# Values of mean nearest-neighbour distance, minimum optical phonon frequency, density and maximum zone-centre phonon frequency without LO shift for crystals of four elements

Listed here are the mean nearest-neighbour distance, minimum optical phonon frequency, density and maximum zone-centre phonon frequency without LO shift of 8 crystals of four elements. Each value was computed with SevenNet-0 in SevenNet 0.13.0.

| crystal | structure | mean nearest-neighbour distance (Å) | min. optical phonon at Γ (cm⁻¹) | density (g/cm³) | max. phonon at Γ, no LO shift (cm⁻¹) |
|---|---|---|---|---|---|
| LaTaPb2O6 | Fm-3m | 2.25 | −209.68 | 8.38 | 776.9 |
| BeGa2P2S | P-6m2 | 2.26 | −100.20 | 3.43 | 880.2 |
| Cs2PNO6 | Pm | 1.72 | 23.63 | 2.88 | 1321.1 |
| MgZnB4C4 | P2/m | 1.73 | 37.51 | 3.20 | 1082.7 |
| Zn2In2CdO6 | R3m | 2.07 | 41.96 | 6.13 | 612.9 |
| RbNaBeF4 | P6_3 | 1.85 | 42.96 | 2.68 | 823.1 |
| Na2CuAuO4 | Amm2 | 2.01 | 89.23 | 5.15 | 586.2 |
| YScAl2O6 | R3 | 1.95 | 146.90 | 4.57 | 720.0 |

The density is highest for LaTaPb2O6 (8.38 g/cm³) and lowest for RbNaBeF4 (2.68 g/cm³). A higher density goes with a lower maximum zone-centre phonon frequency without LO shift in most cases here. This does not hold for LaTaPb2O6 and Na2CuAuO4. LaTaPb2O6 has the higher density of the two, 8.38 g/cm³ against 5.15 g/cm³. Its maximum zone-centre phonon frequency without LO shift of 776.9 cm⁻¹ is higher than the 586.2 cm⁻¹ of Na2CuAuO4. Crystals that contain oxygen, 5 of them, have a mean density of 5.42 g/cm³. The remaining ones have a mean of 3.10 g/cm³.

The table lists imaginary frequencies as negative numbers. Where one appears, the structure is not stable in this form. Calculations of this kind do not show whether all of these crystals can be made. Some exist only on paper.